**Minimum direct gap, electron affinity, mean nearest-neighbour distance and ionisation energy of films that contain gallium**

The table below lists the minimum direct gap, electron affinity, mean nearest-neighbour distance and ionisation energy of 14 films that contain gallium, as calculated with PBEsol in VASP.

<table>
<tr><th>crystal</th><th>crystal structure</th><th>film</th><th>minimum direct gap (eV)</th><th>electron affinity (eV)</th><th>mean nearest-neighbour distance (Å)</th><th>ionisation energy (eV)</th></tr>
<tr><td>GaInS3(10-10)</td><td>R32</td><td>3.7 Å</td><td>1.88</td><td>4.407</td><td>2.36</td><td>6.285</td></tr>
<tr><td>Ga5InN6(10-10)</td><td>P31m</td><td>9.7 Å</td><td>1.50</td><td>4.544</td><td>1.91</td><td>6.030</td></tr>
<tr><td>GaAlP2(11-20)</td><td>P3m1</td><td>7.7 Å</td><td>1.79</td><td>3.997</td><td>2.32</td><td>5.710</td></tr>
<tr><td>GaAl3N4(11-20)</td><td>P3m1</td><td>7.8 Å</td><td>2.38</td><td>3.318</td><td>1.85</td><td>5.703</td></tr>
<tr><td>AlGaAsN(11-20)</td><td>R3m</td><td>3.6 Å</td><td>2.31</td><td>3.538</td><td>1.97</td><td>5.656</td></tr>
<tr><td>Al2Ga3P5(11-20)</td><td>R3m</td><td>5.8 Å</td><td>0.46</td><td>5.165</td><td>2.34</td><td>5.517</td></tr>
<tr><td>GaIn4P5(100)</td><td>Imm2</td><td>8.2 Å</td><td>1.23</td><td>4.031</td><td>2.45</td><td>5.256</td></tr>
<tr><td>GaInAsP(11-20)</td><td>R3m</td><td>8.1 Å</td><td>1.28</td><td>3.968</td><td>2.43</td><td>5.124</td></tr>
<tr><td>GaIn4As2P3(11-20)</td><td>R3m</td><td>8.3 Å</td><td>1.15</td><td>3.962</td><td>2.50</td><td>5.117</td></tr>
<tr><td>GaIn3Te4(100)</td><td>I-42m</td><td>8.3 Å</td><td>0.57</td><td>4.544</td><td>2.84</td><td>4.958</td></tr>
<tr><td>Ga2AsN(110)</td><td>C2/m</td><td>3.4 Å</td><td>0.37</td><td>4.250</td><td>1.87</td><td>4.623</td></tr>
<tr><td>AlGa2N3(010)</td><td>Immm</td><td>6.2 Å</td><td>0.89</td><td>4.161</td><td>2.05</td><td>4.593</td></tr>
<tr><td>GaSb(110)</td><td>–</td><td>9 Å, Sb at the surface</td><td>0.96</td><td>4.048</td><td>2.64</td><td>4.533</td></tr>
<tr><td>SrLaGaO4(100)</td><td>I4mm</td><td>9.6 Å</td><td>2.64</td><td>1.862</td><td>2.09</td><td>4.463</td></tr>
</table>

Looking at the electron affinity column, Al2Ga3P5(11-20) stands at the top with 5.165 eV, whereas SrLaGaO4(100), at 1.862 eV, has the smallest electron affinity of the table. Across the table, crystals with a larger minimum direct gap mostly have a smaller electron affinity, although the link is not strict. A counterexample appears with GaInS3(10-10) and GaIn4As2P3(11-20): with 1.88 eV against 1.15 eV, GaInS3(10-10) has the larger minimum direct gap, and still its electron affinity is larger, at 4.407 eV compared with 3.962 eV.